The following 8 crystals of space group Pmmn were calculated with r2SCAN. The program was VASP 6.6.1. The table shows their maximum atomic spin moments. A prior relaxation with PBEsol provided the crystal structures. The mean atomic mass depends only on the formula. It is therefore not an outcome of the calculations.

\begin{tabular}{lrr}
\hline
crystal & mean atomic mass (u) & max. spin moment of an atom (μB) \\
\hline
CrAl2N3 & 24.66 & 2.8 \\
FeNi & 57.27 & 2.8 \\
FeNi3 & 57.98 & 3.1 \\
Mn3Fe3Ge2 & 59.70 & 2.7 \\
Fe2TeSe & 79.57 & 2.4 \\
NiPd & 82.56 & 0.9 \\
CoPd & 82.68 & 2.1 \\
NiPt & 126.89 & 0.9 \\
\hline
\end{tabular}

On the whole, the maximum atomic spin moment is smaller where the mean atomic mass is higher. This is a tendency, not a law. FeNi3 is an exception. Its mean atomic mass is higher than that of CrAl2N3 (57.98 u against 24.66 u). Yet its maximum atomic spin moment, 3.1 μB, is larger than that of CrAl2N3, 2.8 μB. Compare NiPd and CoPd. Their mean atomic mass is nearly the same, 82.56 u and 82.68 u. Their maximum atomic spin moment, however, differs clearly: 0.9 μB and 2.1 μB.